Calculated minimum direct gap, electron affinity and ionisation energy of films that contain silicon

The minimum direct gap, electron affinity and ionisation energy in this table rest on calculations with LDA in SIESTA 5.4.2 and cover 9 films that contain silicon.

```
crystal         crystal structure                    film  minimum direct gap (eV)  electron affinity (eV)  ionisation energy (eV)
SiSn(100)                    Pmma        12.4 Å, H-capped                     0.95                     3.7                     4.5
In2SiS(11-20)                 R3m                   4.3 Å                     1.61                     3.7                     5.2
SiC(110)              zinc blende         9.2 Å, H-capped                     1.98                     3.3                     5.3
Si3Ge(110)                   Pmma         4.1 Å, H-capped                     2.86                     3.2                     5.9
Si3N4(0001)                P6_3/m                   7.3 Å                     1.81                     4.2                     5.9
Hf3Si2O10(001)                  –  8 Å, Si at the surface                     3.24                     4.2                     7.4
SnSiO4(010)                  Cmmm                   6.4 Å                     1.53                     6.3                     7.8
HfSiO4(110)              I4_1/amd                   9.3 Å                     4.50                     3.6                     8.1
SiO2(001)                P4_12_12                   8.6 Å                     3.81                     4.5                     8.2
```

The table places SiO2(001) at the top in ionisation energy with 8.2 eV and SiSn(100) at the bottom with 4.5 eV. Crystals with a higher ionisation energy tend to have a larger minimum direct gap as well, though not in every case. One exception involves SnSiO4(010) and SiC(110). The ionisation energy of SnSiO4(010) (7.8 eV) exceeds that of SiC(110) (5.3 eV), while its minimum direct gap (1.53 eV) is smaller than that of SiC(110) (1.98 eV). Among the crystals that contain oxygen, 4 in number, the ionisation energy averages 7.9 eV. Among the rest it averages 5.4 eV.